## Crystals of space group P6_422 that contain oxygen: lattice parameter a and minimum direct gap

This table holds calculated lattice parameter a and minimum direct gap for 6 crystals of space group P6_422 that contain oxygen. The calculations used r2SCAN as implemented in VASP.

```json
[
  {"crystal": "CO2", "a (Å)": 4.26, "minimum direct gap (eV)": 7.0},
  {"crystal": "SiO2", "a (Å)": 5.06, "minimum direct gap (eV)": 6.5},
  {"crystal": "AlPO4", "a (Å)": 5.11, "minimum direct gap (eV)": 6.3},
  {"crystal": "GeO2", "a (Å)": 5.37, "minimum direct gap (eV)": 4.0},
  {"crystal": "TiO2", "a (Å)": 5.72, "minimum direct gap (eV)": 4.0},
  {"crystal": "SnO2", "a (Å)": 6.00, "minimum direct gap (eV)": 2.6}
]
```

Where the lattice parameter a is larger, the minimum direct gap is usually smaller. The largest lattice parameter a belongs to SnO2, at 6.00 Å. The smallest lattice parameter a belongs to CO2, at 4.26 Å.